Below you find the formation energy, mean nearest-neighbour distance and density for 7 crystals of space group P2_1/m that contain tellurium. The numbers are calculated values. We used MACE-MPA-0 in MACE 0.3.16. The column for mean atomic mass needs no calculation. The formula gives it directly.

| crystal | formation energy (eV/atom) | mean atomic mass (u) | mean nearest-neighbour distance (Å) | density (g/cm³) |
|---|---|---|---|---|
| Ba2GeTe2Se2 | -1.247 | 109 | 2.726 | 5.13 |
| BaTeO3 | -2.107 | 63 | 2.077 | 5.30 |
| Sn3Te2 | -0.105 | 122 | 3.083 | 6.08 |
| LaSbTe3 | -0.786 | 129 | 2.939 | 6.33 |
| CdSn2Te2Se | -0.354 | 114 | 3.043 | 6.36 |
| CdPb3Te2Se2 | -0.462 | 143 | 3.054 | 7.66 |
| Ni3Te2 | -0.194 | 86 | 2.528 | 8.19 |

Sn3Te2 has the largest mean nearest-neighbour distance in the table, at 3.083 Å. BaTeO3 has the smallest mean nearest-neighbour distance, at 2.077 Å. Compare the mean atomic mass with the mean nearest-neighbour distance. On the whole, a higher mean atomic mass comes with a larger mean nearest-neighbour distance. The tendency does not always hold. For LaSbTe3 the mean atomic mass is 129 u, for Sn3Te2 it is 122 u. The mean nearest-neighbour distance of LaSbTe3 is 2.939 Å, which is smaller than the 3.083 Å of Sn3Te2.